The table lists mean nearest-neighbour distance and surface energy for 10 films with (311) faces. All values were calculated with EAM in LAMMPS.

| crystal | crystal structure | film | mean nearest-neighbour distance (Å) | surface energy (J/m²) |
|---|---|---|---|---|
| Mg(311) | fcc | 6.8 Å | 3.14 | 0.448 |
| Ag(311) | fcc | 7.3 Å | 2.84 | 0.756 |
| Al(311) | fcc | 3.6 Å | 2.86 | 1.101 |
| Cu(311) | fcc | 14.0 Å | 2.52 | 1.407 |
| CuAu3(311) | Cu3Au type | 4.8 Å | 2.52 | 1.440 |
| Au(311) | fcc | 11.1 Å | 2.74 | 1.499 |
| Ni(311) | fcc | 11.5 Å | 2.45 | 1.973 |
| FeNi3(311) | Cu3Au type | 6.3 Å | 2.42 | 2.054 |
| Nb(311) | bcc | 5.5 Å | 2.48 | 2.253 |
| Ru(311) | fcc | 4.6 Å | 2.66 | 2.951 |

The mean nearest-neighbour distance and the surface energy tend to move in opposite directions in this table. An exception: Ru(311) has a larger mean nearest-neighbour distance than Ni(311) (2.66 Å against 2.45 Å), yet its surface energy of 2.951 J/m² is higher than the 1.973 J/m² of Ni(311).